This entry holds the formation energy, electron mean free path at 300 K, electron–phonon coupling constant and phonon-limited resistivity at 300 K of 8 crystals of space group Fd-3m, as calculated with r2SCAN in the unnamed plane-wave code.

| crystal | formation energy (eV/atom) | electron mean free path at 300 K (nm) | electron–phonon coupling λ | resistivity from phonons at 300 K (μΩ cm) |
|---|---|---|---|---|
| WMo | −0.0041 | 14.86 | 0.311 | 6.1 |
| LiZn | −0.2074 | 12.19 | 0.429 | 7.3 |
| VW | −0.0844 | 7.72 | 0.471 | 8.9 |
| Zr2C | −0.7887 | 13.28 | 0.161 | 20.7 |
| TiW | −0.0228 | 2.50 | 0.830 | 21.3 |
| Ti2C | −0.7958 | 9.36 | 0.172 | 27.6 |
| NaIn | −0.2505 | 18.22 | 0.230 | 28.4 |
| LiAl | −0.1974 | 15.56 | 0.221 | 39.3 |

Of all entries, WMo shows the highest formation energy (−0.0041 eV/atom) and Ti2C the lowest (−0.7958 eV/atom). In most pairs of crystals, the one with the larger electron–phonon coupling constant also has the higher formation energy. Compare VW and WMo: electron–phonon coupling constant 0.471 and 0.311, formation energy −0.0844 eV/atom and −0.0041 eV/atom. Here the crystal with the larger electron–phonon coupling constant has the lower formation energy, against the trend. The mean formation energy is −0.0371 eV/atom for the 3 crystals that contain tungsten and −0.4480 eV/atom for the rest.